# Calculated values of defect formation energy and maximum shift of a host atom across point defects in crystals that contain silicon

For 12 point defects in crystals that contain silicon, we calculated the defect formation energy and maximum shift of a host atom with PET-OMAD-S, using UPET 0.3.1, and the results are collected in the table below.

| crystal | crystal structure | defect | defect formation energy (eV) | max. shift of a host atom (Å) |
|---|---|---|---|---|
| Si2GeC | P3m1 | Ge vacancy (site 2 of 3), cell of 35 atoms | -1.40 | 1.598 |
| SiGe7 | Cm | Ge vacancy (site 5 of 7), cell of 31 atoms | 2.27 | 0.643 |
| Si | I4_1/amd | Si interstitial, cell of 33 atoms | 1.73 | 0.621 |
| Si3C | P3m1 | Si vacancy (site 1 of 9), cell of 35 atoms | 4.16 | 0.599 |
| Si5Sn3 | P3m1 | Sn vacancy (next to 4 Sn), cell of 31 atoms | -0.28 | 0.570 |
| Si4GeSn2C5 | Cm | C interstitial, cell of 37 atoms | 3.72 | 0.562 |
| SiC | P6_3mc | Si-on-C antisite (site 2 of 3), cell of 48 atoms | 4.86 | 0.337 |
| Pd2Si | P-62m | Si-on-Pd antisite (4-fold site), cell of 27 atoms | 4.63 | 0.215 |
| Si2Ge3Sn | P3m1 | Ge-on-Sn antisite, cell of 24 atoms | -0.29 | 0.143 |
| TiTaSi4 | Amm2 | Si-on-Ti antisite, cell of 30 atoms | 3.94 | 0.117 |
| SiGe | P3m1 | Si-on-Ge antisite (next to 4 Ge), cell of 54 atoms | -0.03 | 0.037 |
| SnGeSiC | P3m1 | Si-on-Ge antisite, cell of 36 atoms | -0.04 | 0.035 |

Of all the entries, the Ge vacancy in Si2GeC reaches the largest maximum shift of a host atom, 1.598 Å, whereas the Si-on-Ge antisite in SnGeSiC shows the smallest, 0.035 Å. Within this table, the defect formation energy and the maximum shift of a host atom show no clear relation to each other. Each defect is taken as neutral, and its energy refers to exchange of atoms with the pure elements.